For 16 crystals of space group P-43m that contain fluorine, the table gives the band gap and mean nearest-neighbour distance as calculated with PBEsol in VASP.

| crystal | band gap (eV) | mean nearest-neighbour distance (Å) |
|---|---|---|
| LiBF4 | 8.49 | 1.5040 |
| LiAlF4 | 7.02 | 1.7280 |
| LiGaF4 | 5.57 | 1.8007 |
| Ba4Cl5F3 | 5.46 | 2.9639 |
| Ca4Cl5F3 | 5.10 | 2.6912 |
| Ca4H3F5 | 4.70 | 2.3407 |
| CaHF | 3.57 | 2.3373 |
| LiPF4 | 3.28 | 1.8490 |
| Ti4HF7 | 0.47 | 2.1654 |
| Au4PF | 0.40 | 2.2012 |
| Ti4H7F | 0.00 | 1.9128 |
| InCoF4 | 0.00 | 1.9353 |
| CrInF4 | 0.00 | 1.9389 |
| Ti4H3F5 | 0.00 | 2.0640 |
| Eu4ClF7 | 0.00 | 2.5187 |
| TiInF4 | 0.00 | 1.9742 |

For LiBF4 8.49 eV, LiAlF4 7.02 eV, LiGaF4 5.57 eV, the band gap decreases each time the changing element is replaced by the one below it in the group. The band gap does not follow the mean nearest-neighbour distance in any recognisable way within this table. Averaged over the 4 crystals that contain lithium, the band gap is 6.09 eV. Over the remaining crystals it is 1.64 eV.